### The maximum gap near the Fermi level and substitution energy of point defects in crystals that contain tin

The table brings together 14 point defects in crystals that contain tin and their maximum gap near the Fermi level and substitution energy, every figure the result of a calculation with r2SCAN+rVV10, run in VASP.

```
crystal,crystal structure,defect,max. gap near the Fermi level (eV),substitution energy (eV)
SnPbTe2,Amm2,"Al-doped, cell of 24 atoms",0.39,0.438
GeSnSeS,Pm,"Ga-doped, cell of 32 atoms",0.61,0.172
Sn2Sb2Te4S,P-3m1,"Se-doped, cell of 36 atoms",0.22,-0.267
Ge7SnSe8,Cm,"Cl-doped, cell of 32 atoms",0.92,0.301
SnS2,P6_3mc,"Au-doped, cell of 54 atoms",0.44,2.339
SnSb2Te2Se2,R3m,"Li-doped, cell of 28 atoms",0.24,-1.139
Mg2ZnSn5O8,Pmm2,"Sb-doped, cell of 32 atoms",0.89,3.749
GeSnBi4Te8,C2/m,"P-doped, cell of 28 atoms",0.70,1.230
HfSnS4,P-3m1,"Bi-doped, cell of 24 atoms",1.11,5.544
Ge2Sn2Te3Se,Pm,"In-doped, cell of 32 atoms",0.39,0.272
Sn2SeS,Pmn2_1,"Br-doped, cell of 32 atoms",0.65,0.435
Ge3SnSe3S,Pm,"Bi-doped, cell of 32 atoms",0.74,0.597
HfPt2SnSe8,P2/m,"Ga-doped, cell of 24 atoms",0.31,-0.004
SnSb2Te4,R-3m,"Bi-doped, cell of 28 atoms",0.25,0.667
```

- Bi-doped HfSnS4 has the largest maximum gap near the Fermi level in the table, 1.11 eV, and Se-doped Sn2Sb2Te4S the smallest maximum gap near the Fermi level, 0.22 eV.
- A higher substitution energy tends to go with a larger maximum gap near the Fermi level in this table.
- One pair that breaks the pattern is Au-doped SnS2 and Cl-doped Ge7SnSe8. Although Au-doped SnS2 has a higher substitution energy (2.339 eV, compared with 0.301 eV for Cl-doped Ge7SnSe8), its maximum gap near the Fermi level is smaller (0.44 eV, compared with 0.92 eV).